# Survey of formation energy, mean nearest-neighbour distance, maximum zone-centre phonon frequency without LO shift and minimum optical phonon frequency in crystals that contain hafnium

We ran PET-MAD-S 1.6 calculations in UPET 0.3.1 for 13 crystals that contain hafnium. The table gives the resulting formation energy, mean nearest-neighbour distance, maximum zone-centre phonon frequency without LO shift and minimum optical phonon frequency for each of them.

```
crystal,structure,formation energy (eV/atom),mean nearest-neighbour distance (Å),"max. phonon at Γ, no LO shift (cm⁻¹)",min. optical phonon at Γ (cm⁻¹)
HfNbC,R3m,-0.67,2.215,583.56,141.91
Zr2HfTiN4,C2/m,-1.94,2.218,548.02,131.37
Hf2Ag,I4/mmm,-0.10,2.982,154.13,113.12
HfWSi,P3m1,0.05,2.533,422.04,110.27
HfTa2MoC4,R3m,-0.65,2.224,649.66,79.11
HfNb5N6,P-6m2,-1.44,2.212,681.33,76.77
Hf4Al2CN,P-3m1,-0.98,2.417,611.67,57.65
Zr2Hf2SeS7,Cm,-1.80,2.563,321.64,55.60
Hf3Ge3N8,Pm,-0.90,1.896,905.25,48.80
HfSi4Ge4C,R3m,0.34,2.267,756.15,-39.44
Hf2Nb3,Fmmm,0.10,2.847,176.13,-49.11
HfW2N3,P-3m1,-0.52,2.179,550.03,-77.38
Hf2Pb2P3Cl3,P-6m2,-0.75,2.718,320.99,-77.97
```

Hf2Ag stands out with the largest mean nearest-neighbour distance in the table (2.982 Å), and Hf3Ge3N8 has the smallest mean nearest-neighbour distance (1.896 Å). On the whole, the maximum zone-centre phonon frequency without LO shift and the mean nearest-neighbour distance run against each other: where the maximum zone-centre phonon frequency without LO shift is higher, the mean nearest-neighbour distance tends to be smaller. Not every crystal fits, though. HfSi4Ge4C has a maximum zone-centre phonon frequency without LO shift of 756.15 cm⁻¹ against 550.03 cm⁻¹ for HfW2N3, but its mean nearest-neighbour distance, at 2.267 Å, is larger than the 2.179 Å of HfW2N3. The table lists the phonon frequencies, with imaginary frequencies written as negative numbers. An imaginary frequency means the structure would not stay in this form.